For this report I calculated the volume per atom and density of states near the Fermi level of 9 crystals that contain germanium with LDA, using SIESTA, and the results are collected in the table. The column with the mean atomic mass only depends on the formula, so it is not a calculated result. Since LDA usually underestimates volumes slightly, the densities I report are probably slightly too high.

```
crystal,structure,mean atomic mass (u),volume per atom (Å³),DOS within 0.2 eV of the Fermi level (states/eV per atom)
CoGe,P6_3/mmc,66,15.4,0.905
TiSiGe,Fdd2,50,14.4,0.351
LiGaGe,P6_3mc,50,16.5,0.062
GeSnCl2O2,P4mm,49,15.8,0.437
Nb2Si3GeC4,R3m,39,12.7,0.510
PdPtSiGe,Pmn2_1,101,15.1,0.227
NbGeSnC,R3m,74,18.6,0.451
In2W2GeP,Amm2,117,18.6,0.462
ScGaGe2Te5,P3m1,100,26.6,0.338
```

Comparing the density of states near the Fermi level with the volume per atom, I did not see a consistent pattern in these crystals.